**Crystals of space group R-3m: calculated density of states near the Fermi level and Fermi velocity**

I calculated the density of states near the Fermi level and Fermi velocity of 7 crystals of space group R-3m with AM05 in SIESTA and list the results in the table below. For the crystal structures, I relied on a prior relaxation performed with r2SCAN. The column of mean atomic masses reflects only the composition given by each formula, not the calculations.

```json
[
  {"crystal": "VGaSe2", "DOS within 0.2 eV of the Fermi level (states/eV per atom)": 0.590, "mean Fermi velocity (×10⁵ m/s)": 4.10, "mean atomic mass (u)": 69.7},
  {"crystal": "VGaO2", "DOS within 0.2 eV of the Fermi level (states/eV per atom)": 0.663, "mean Fermi velocity (×10⁵ m/s)": 3.03, "mean atomic mass (u)": 38.2},
  {"crystal": "VGaS2", "DOS within 0.2 eV of the Fermi level (states/eV per atom)": 0.507, "mean Fermi velocity (×10⁵ m/s)": 4.31, "mean atomic mass (u)": 46.2},
  {"crystal": "Hf2C", "DOS within 0.2 eV of the Fermi level (states/eV per atom)": 0.573, "mean Fermi velocity (×10⁵ m/s)": 3.85, "mean atomic mass (u)": 123.0},
  {"crystal": "Ba2N", "DOS within 0.2 eV of the Fermi level (states/eV per atom)": 0.576, "mean Fermi velocity (×10⁵ m/s)": 3.08, "mean atomic mass (u)": 96.2},
  {"crystal": "Zr2C", "DOS within 0.2 eV of the Fermi level (states/eV per atom)": 0.538, "mean Fermi velocity (×10⁵ m/s)": 3.84, "mean atomic mass (u)": 64.8},
  {"crystal": "FePdO2", "DOS within 0.2 eV of the Fermi level (states/eV per atom)": 1.109, "mean Fermi velocity (×10⁵ m/s)": 1.53, "mean atomic mass (u)": 48.6}
]
```

I observe a tendency for the density of states near the Fermi level to decrease as the Fermi velocity increases, with some exceptions. An exception: VGaSe2 has a higher Fermi velocity than Zr2C (4.10 ×10⁵ m/s against 3.84 ×10⁵ m/s), yet its density of states near the Fermi level of 0.590 states/eV per atom is higher than the 0.538 states/eV per atom of Zr2C. The density of states near the Fermi level neither rises nor falls steadily in the series VGaO2 0.663 states/eV per atom, VGaS2 0.507 states/eV per atom, VGaSe2 0.590 states/eV per atom. FePdO2 shows the highest density of states near the Fermi level in the table, 1.109 states/eV per atom, while VGaS2 shows the lowest, 0.507 states/eV per atom.